Calculated elastic constant C44, shear modulus and maximum zone-centre phonon frequency without LO shift for crystals of three elements

Using the unnamed code at the PBEsol level, we computed the elastic constant C44, shear modulus and maximum zone-centre phonon frequency without LO shift of 10 crystals of three elements. The table collects these results.

```
crystal,structure,C44 (GPa),shear modulus (GPa),"max. phonon at Γ, no LO shift (cm⁻¹)"
NbGaF6,R-3,0.69,1,657.0
CuAgBr2,P3m1,5.30,7,174.9
RePbF6,R-3m,16.26,10,617.5
BaLiP,P-62m,31.20,17,288.6
In2AsP,I-42d,39.13,29,316.3
TaCuW2,F-43m,108.34,59,188.0
ZnSnO3,R3c,71.02,77,668.6
Ti2PtSi2,P4/mbm,124.95,105,490.8
TaCo2Ru,P4/mmm,190.51,142,239.7
Hf3TaC4,P4/mmm,191.12,210,666.1
```

The elastic constant C44 is highest for Hf3TaC4, at 191.12 GPa, and lowest for NbGaF6, at 0.69 GPa. Crystals with a higher elastic constant C44 mostly have a higher shear modulus as well, although this is a tendency rather than a strict rule. A counterexample is found in TaCuW2 and ZnSnO3: 108.34 GPa against 71.02 GPa in elastic constant C44, so TaCuW2 has the higher elastic constant C44, but 59 GPa against 77 GPa in shear modulus, so its shear modulus is lower.